Calculated Fermi velocity and density of states near the Fermi level for crystals with the rock-salt structure

The numbers below are calculated, not measured. They give Fermi velocity and density of states near the Fermi level for 9 crystals with the rock-salt structure, from PBEsol+SOC runs in FLEUR. All crystal structures come from an earlier relaxation with PBEsol. The mean atomic mass isn't a calculated result. It follows from the formula.

| crystal | mean Fermi velocity (×10⁵ m/s) | mean atomic mass (u) | DOS within 0.2 eV of the Fermi level (states/eV per atom) |
|---|---|---|---|
| HfN | 10.9 | 96.2 | 0.30 |
| SnAs | 14.6 | 96.8 | 0.32 |
| SnP | 13.9 | 74.8 | 0.32 |
| ZrN | 10.2 | 52.6 | 0.33 |
| TiN | 7.3 | 30.9 | 0.40 |
| CdTe | 5.5 | 120.0 | 0.45 |
| SnSb | 13.0 | 120.2 | 0.46 |
| InAs | 8.3 | 94.9 | 0.56 |
| CuO | 4.7 | 39.8 | 0.72 |

Crystals with a higher density of states near the Fermi level mostly have a lower Fermi velocity. It's a tendency, not a rule. Compare SnSb with ZrN. SnSb has a higher density of states near the Fermi level (0.46 states/eV per atom against 0.33 states/eV per atom). Its Fermi velocity, though, is higher: 13.0 ×10⁵ m/s against 10.2 ×10⁵ m/s.